The table below lists the surface energy and mean nearest-neighbour distance of 9 films with (110) faces, as calculated with SevenNet-0+D3(BJ) in SevenNet.

```
crystal        crystal structure    film  surface energy (J/m²)  mean nearest-neighbour distance (Å)
YScN2(110)                P4/mmm   7.0 Å                  1.439                               2.2753
Y2Si2O7(110)                C2/m  10.8 Å                  1.219                               1.7443
ZnO(110)             zinc blende   9.7 Å                  1.177                               1.9455
LaOF(110)           half-Heusler   6.1 Å                  0.964                               2.4023
AlAs(110)            zinc blende   8.1 Å                  0.840                               2.4297
InP(110)             zinc blende   6.3 Å                  0.744                               2.5339
SiCO4(110)                C222_1   4.4 Å                  0.619                               1.4378
GaCuSe2(110)               I-42d   4.0 Å                  0.512                               2.3607
Ba3ZnN2O(110)             P4/mmm   8.6 Å                  0.468                               2.2841
```

The surface energy ranges from 0.468 J/m² for Ba3ZnN2O(110) to 1.439 J/m² for YScN2(110). Within this set, the surface energy does not follow the mean nearest-neighbour distance in any recognizable way. For LaOF(110) the mean nearest-neighbour distance is 2.4023 Å and for GaCuSe2(110) it is 2.3607 Å, nearly the same value, but the surface energy is 0.964 J/m² for the former and 0.512 J/m² for the latter.